Calculated substitution energy and change in volume per atom of point defects in crystals that contain germanium

Using UPET with PET-OMat-S, the substitution energy and change in volume per atom were calculated for each of 14 point defects in crystals that contain germanium, and the table records the results.

```json
[
  {"crystal": "Pt4Si3Ge", "crystal structure": "Pm", "defect": "Ag-doped, cell of 32 atoms", "substitution energy (eV)": 1.9, "change in volume (%)": 0.83},
  {"crystal": "Ru4Si3Ge", "crystal structure": "R3", "defect": "Mn-doped, cell of 32 atoms", "substitution energy (eV)": 0.4, "change in volume (%)": -0.39},
  {"crystal": "Ge", "crystal structure": "diamond", "defect": "P-doped, cell of 32 atoms", "substitution energy (eV)": 0.2, "change in volume (%)": -0.35},
  {"crystal": "Si4Ge3C", "crystal structure": "P-43m", "defect": "Al-doped, cell of 32 atoms", "substitution energy (eV)": -0.2, "change in volume (%)": 0.57},
  {"crystal": "HfGeO4", "crystal structure": "Cmmm", "defect": "In-doped, cell of 24 atoms", "substitution energy (eV)": 1.5, "change in volume (%)": 4.31},
  {"crystal": "SiGe3", "crystal structure": "R3m", "defect": "As-doped, cell of 28 atoms", "substitution energy (eV)": 0.2, "change in volume (%)": 1.06},
  {"crystal": "LiGeB4", "crystal structure": "Pmmm", "defect": "Zn-doped, cell of 24 atoms", "substitution energy (eV)": 1.3, "change in volume (%)": 2.17},
  {"crystal": "Fe3Ge", "crystal structure": "Cu3Au type", "defect": "Co-doped, cell of 32 atoms", "substitution energy (eV)": 0.1, "change in volume (%)": -0.16},
  {"crystal": "GeSn2C", "crystal structure": "P-4m2", "defect": "P-doped, cell of 32 atoms", "substitution energy (eV)": -0.4, "change in volume (%)": -0.59},
  {"crystal": "GeSn3O8", "crystal structure": "Cmmm", "defect": "Sb-doped, cell of 24 atoms", "substitution energy (eV)": 1.2, "change in volume (%)": 1.08},
  {"crystal": "In2Ge2O7", "crystal structure": "C2/m", "defect": "Si-doped, cell of 33 atoms", "substitution energy (eV)": -1.6, "change in volume (%)": -5.07},
  {"crystal": "Si5Ge3", "crystal structure": "P3m1", "defect": "Ga-doped, cell of 32 atoms", "substitution energy (eV)": 0.3, "change in volume (%)": 0.55},
  {"crystal": "SrLi2HfGe2", "crystal structure": "P-62m", "defect": "Bi-doped, cell of 36 atoms", "substitution energy (eV)": 0.2, "change in volume (%)": 1.68},
  {"crystal": "Si5Ge", "crystal structure": "C2/m", "defect": "Sb-doped, cell of 24 atoms", "substitution energy (eV)": 0.9, "change in volume (%)": 1.84}
]
```

Crystals with a larger change in volume per atom mostly had a higher substitution energy as well, though the tendency was not strict. For Al-doped Si4Ge3C compared with Mn-doped Ru4Si3Ge, the tendency was reversed. The change in volume per atom was 0.57 % against -0.39 %, while the substitution energy was -0.2 eV against 0.4 eV, so Al-doped Si4Ge3C had the larger change in volume per atom and still the lower substitution energy. We also recorded an exception for Sb-doped Si5Ge against Ag-doped Pt4Si3Ge. With change in volume per atom values of 1.84 % and 0.83 %, Sb-doped Si5Ge was the one with the larger change in volume per atom, but its substitution energy (0.9 eV) was lower than that of Ag-doped Pt4Si3Ge (1.9 eV). At one end of the range stood Ag-doped Pt4Si3Ge, with a substitution energy of 1.9 eV, the highest substitution energy in the table. At the other end stood Si-doped In2Ge2O7, with -1.6 eV.

The defect energies were computed for neutral defects, with atoms exchanged with the pure elements.